Here we look at 17 crystals that contain strontium. Their net spin moments per atom were calculated with r2SCAN, using VASP, and are collected in the table. The atomic positions and cell shapes come from an earlier relaxation with PBE+U. Unlike the other columns, the mean atomic mass comes straight from the formula and not from the calculations.

```
crystal               mean atomic mass (u)  net moment per atom (μB)
SrMn2Sb2O7 (R32)                        46                     0.667
Sr8Mn3RuO16 (I4/mmm)                    44                     0.460
Sr2CoCu2O5 (C2)                         44                     0.386
SrCrAgF6 (P-31c)                        40                     0.333
SrCrSiO5 (C2/c)                         31                     0.250
Sr4MnSn3O12 (P4/mmm)                    48                     0.162
Sr4Cr3WO12 (P4/mmm)                     44                     0.109
Sr2Al6NiO12 (R-3)                       28                     0.095
Sr2VAs2O9 (Cc)                          37                     0.071
Sr4CrIrO8 (Cmmm)                        52                     0.071
Sr3V2TlO8 (Aem2)                        50                     0.017
Sr2LuV2O7 (I4mm)                        47                     0.000
Sr3TaCoO7 (Aea2)                        51                     0.000
SrNi2Ge2O7 (Cmcm)                       39                     0.000
Sr4Mn6SO16 (Fmm2)                       36                     0.000
KSrFeO3 (Cmce)                          38                     0.000
SrCo2Si2O7 (Pmn2_1)                     31                     0.000
```

A mean net spin moment per atom of 0.322 μB is found for the 4 crystals that contain manganese, and one of 0.102 μB for the rest. In this table, the mean atomic mass and the net spin moment per atom show no clear relation.